### Crystals of space group Cm: calculated density of states near the Fermi level, formation energy and volume per atom

Calculations with PBE+D3(BJ) in the unnamed plane-wave code supply the density of states near the Fermi level, formation energy and volume per atom of the 8 crystals of space group Cm gathered in the following table. Whether every one of these crystals can be made is not something these calculations reveal, and some exist only on paper.

| crystal | DOS within 0.2 eV of the Fermi level (states/eV per atom) | formation energy (eV/atom) | volume per atom (Å³) |
|---|---|---|---|
| NbWS4 | 0.45 | −1.0661 | 17.8 |
| NbMoSe2S2 | 0.53 | −0.9293 | 18.8 |
| NbWSe2S2 | 0.49 | −0.8818 | 19.1 |
| TiPdMoS6 | 0.21 | −0.8171 | 17.5 |
| NbWSe4 | 0.50 | −0.7039 | 20.2 |
| TiWSnSe6 | 0.42 | −0.5683 | 21.9 |
| NbSnSe2S2 | 0.48 | −0.5374 | 23.3 |
| NbWTe4 | 0.52 | −0.2500 | 24.7 |

Broadly, the formation energy and the volume per atom move in the same direction: the higher the one, the larger the other, with some exceptions. For TiPdMoS6, the formation energy of −0.8171 eV/atom exceeds the −0.9293 eV/atom of NbMoSe2S2, yet its volume per atom is smaller, 17.5 Å³ against 18.8 Å³, contrary to the trend. Down the series NbWS4 −1.0661 eV/atom, NbWSe4 −0.7039 eV/atom, NbWTe4 −0.2500 eV/atom, the formation energy rises at each step.